**Crystals of space group R-3m that contain antimony compared by Fermi velocity, density and formation energy**

The table lists the Fermi velocity, density and formation energy of 11 crystals of space group R-3m that contain antimony. All values were calculated with PBE in VASP.

```
crystal  mean Fermi velocity (×10⁵ m/s)  density (g/cm³)  formation energy (eV/atom)
GaInSb2                           8.657            6.664                      0.0372
Zn2SbBr                           7.756            5.672                     -0.1523
In2SbN                            6.896            7.288                      0.3289
Cd2SbBr                           6.879            6.073                     -0.2619
Cd2SbCl                           6.797            5.711                     -0.2859
Cu2SbBr                           6.712            6.843                     -0.0037
AuSbS2                            6.414            7.589                      0.0238
AgSbTe2                           6.265            7.035                     -0.0880
HgSbS2                            6.155            6.727                     -0.0586
LaYSb2                            5.682            6.041                     -1.2203
GdYSb2                            5.451            6.699                     -1.1705
```

The density is highest for AuSbS2, at 7.589 g/cm³, and lowest for Zn2SbBr, at 5.672 g/cm³. Crystals with a higher density tend to have a higher formation energy. AgSbTe2 and GaInSb2 go against this trend. The density of AgSbTe2 is higher (7.035 g/cm³ against 6.664 g/cm³). Yet its formation energy is lower: -0.0880 eV/atom against 0.0372 eV/atom. GdYSb2 and Zn2SbBr also break the trend. GdYSb2 has the higher density (6.699 g/cm³ vs. 5.672 g/cm³), yet its formation energy is lower than that of Zn2SbBr (-1.1705 eV/atom vs. -0.1523 eV/atom). The density of HgSbS2 (6.727 g/cm³) is close to that of GdYSb2 (6.699 g/cm³). The formation energy, however, is -0.0586 eV/atom for HgSbS2 and -1.1705 eV/atom for GdYSb2.